Maximum atomic spin moment and gap between filled and empty levels of nitrogen vacancies

Table entries give the maximum atomic spin moment and gap between filled and empty levels for 7 nitrogen vacancies. These values come from LDA calculations carried out in SIESTA. Each crystal structure had first been relaxed using r2SCAN.

```
crystal	crystal structure	defect	max. spin moment of an atom (μB)	gap between filled and empty levels (eV)
Zn4Si3GeN8	P1	N vacancy (site 2 of 8), cell of 31 atoms	0.3	0.03
Si3N4	I-43d	N vacancy, cell of 27 atoms	0.2	0.00
BaC2S2N2	C2/c	N vacancy, cell of 27 atoms	0.6	0.00
AlGaB4N6	Pm	N vacancy (site 3 of 6), cell of 23 atoms	0.4	0.00
Sc3Al4GaN8	Cm	N vacancy (site 4 of 8), cell of 31 atoms	0.2	0.07
AlBN2	P3m1	N vacancy (next to 1 B), cell of 35 atoms	0.4	0.34
BN	wurtzite	N vacancy, cell of 47 atoms	0.5	0.08
```

Averaged over the 3 crystals that contain boron, the gap between filled and empty levels is 0.14 eV. The remaining crystals average 0.03 eV. The maximum atomic spin moment and the gap between filled and empty levels appear to vary independently of each other within this set.